This table collects calculated density and mean nearest-neighbour distance for 9 crystals of space group Pm-3m, obtained with PBEsol as implemented in VASP. The mean atomic mass is not a result of the calculations but follows directly from the formula.

```
crystal   density (g/cm³)  mean atomic mass (u)  mean nearest-neighbour distance (Å)
CeHf3O8              10.0                  67.0                               2.2010
PdCu3N                9.2                  62.2                               2.0702
MgZn3S4               4.5                  43.6                               2.5309
KAg3Br4               5.6                  85.3                               2.9291
Mg3CdO4               4.9                  31.2                               2.1977
Sc3PbSe4              6.2                  82.2                               2.8030
Ca4Se3S               3.6                  53.7                               2.9100
K4H3Br                1.8                  29.9                               3.0308
Y3ScS4                4.6                  55.0                               2.6985
```

Where the density is higher, the mean atomic mass is in most cases higher too. This does not hold for CeHf3O8 and KAg3Br4. The density of CeHf3O8 is higher (10.0 g/cm³ against 5.6 g/cm³), while its mean atomic mass is lower (67.0 u against 85.3 u). The lower density of KAg3Br4 comes from its volume per atom, 25.1 Å³ compared with 11.2 Å³ for CeHf3O8. This outweighs its heavier atoms.